With LDA in GPAW, the electron affinity and mean nearest-neighbour distance were calculated for 16 films that contain antimony. The results are listed in the table.

```
crystal,crystal structure,film,electron affinity (eV),mean nearest-neighbour distance (Å)
AlIn2Sb3(11-20),P3m1,9.0 Å,4.17,2.70
GaInSb2(11-20),R3m,8.9 Å,4.15,2.66
Al2InSb3(11-20),P3m1,8.8 Å,4.28,2.65
Bi3SbTe4S2(010),Cm,4.2 Å,3.82,2.65
In2SbAs(11-20),R3m,8.8 Å,4.18,2.64
In3SbAsP(100),Imm2,8.6 Å,4.25,2.58
GaInSbAs(11-20),R3m,6.4 Å,4.97,2.55
Ga3Sb2As(100),I-4m2,8.4 Å,4.34,2.52
AlIn2SbAs2(100),Imm2,4.3 Å,4.01,2.51
Al2SbAs(11-20),R3m,6.2 Å,5.21,2.48
AlGaSbAs(11-20),P3m1,8.3 Å,4.22,2.46
Ga2SbAs(110),–,"8 Å, Sb at the surface",4.19,2.46
Al4SbAs3(10-10),–,"14 Å, Sb at the surface",4.04,2.45
Ga2SbP(110),–,"8 Å, Sb at the surface",4.20,2.38
GaBSbAs(11-20),R3m,7.6 Å,4.55,2.17
AlInSbN(11-20),R3m,3.8 Å,3.86,2.05
```

For these crystals, the electron affinity cannot be told from the mean nearest-neighbour distance. No clear relation is found. At the top of the range in mean nearest-neighbour distance stands AlIn2Sb3(11-20), with 2.70 Å. At the bottom stands AlInSbN(11-20), with 2.05 Å.